## Calculated elastic constant C33, formation energy and elastic constant C13 of crystals of space group P4/mmm

For 12 crystals of space group P4/mmm, the elastic constant C33, formation energy and elastic constant C13 were calculated with PET-OMat-S, using UPET. The results are given in the following table.

| crystal | C33 (GPa) | formation energy (eV/atom) | C13 (GPa) |
|---|---|---|---|
| Zn2CrAu | 160.6 | 0.028 | 79 |
| SnPbSe2 | 113.8 | -0.498 | 13 |
| ZrHfPd6 | 242.6 | -0.844 | 133 |
| NbCo2Rh | 323.7 | -0.257 | 159 |
| AlCu2Mo3 | 264.2 | 0.111 | 146 |
| FeCu | 226.5 | 0.087 | 120 |
| Mn2CoPd | 208.9 | -0.101 | 125 |
| ScAl2InN4 | 323.0 | -0.828 | 144 |
| InNi2Au | 173.9 | -0.110 | 123 |
| Ga2Co | 222.3 | -0.224 | 82 |
| Al3Ga2Ni5 | 191.1 | -0.535 | 136 |
| CoPdSi2 | 207.7 | -0.294 | 142 |

The formation energy was highest for AlCu2Mo3, at 0.111 eV/atom, and lowest for ZrHfPd6, at -0.844 eV/atom. Ordering the crystals by formation energy did not bring their elastic constant C13 into any evident pattern.